### The maximum atomic spin moment and maximum gap near the Fermi level of point defects in crystals that contain nitrogen

The table below lists the calculated maximum atomic spin moment and maximum gap near the Fermi level of 10 point defects in crystals that contain nitrogen, obtained with rSCAN in VASP 6.6.1. Before these calculations, all structures were relaxed with PBE.

| crystal | crystal structure | defect | max. spin moment of an atom (μB) | max. gap near the Fermi level (eV) |
|---|---|---|---|---|
| YN | zinc blende | N interstitial, cell of 33 atoms | 0.26 | 1.4 |
| MgGeN2 | R-3m | Mg vacancy, cell of 27 atoms | 0.16 | 2.8 |
| Si5GeN8 | R-3m | 12.5% C | 0.34 | 1.1 |
| Ga2InN3 | P-3m1 | Cd-doped, cell of 24 atoms | 0.09 | 0.5 |
| NaCNO | R3m | Na vacancy, cell of 31 atoms | 0.10 | 4.9 |
| Si3Ge3N8 | P-6 | Si vacancy, cell of 27 atoms | 0.73 | 2.0 |
| Si3N4 | I-43d | 16.7% Al | 0.11 | 4.3 |
| MgSiN2 | Pna2_1 | 25% B | 0.21 | 4.2 |
| Si2GeN4 | I-42d | 25% In | 0.20 | 2.1 |
| Ge3N4 | I-43d | F interstitial, cell of 29 atoms | 0.10 | 1.7 |

Knowing the maximum gap near the Fermi level of a crystal here tells us little about its maximum atomic spin moment. At one end of the range sits the Na vacancy in NaCNO, with a maximum gap near the Fermi level of 4.9 eV. At the other end is Cd-doped Ga2InN3, with 0.5 eV.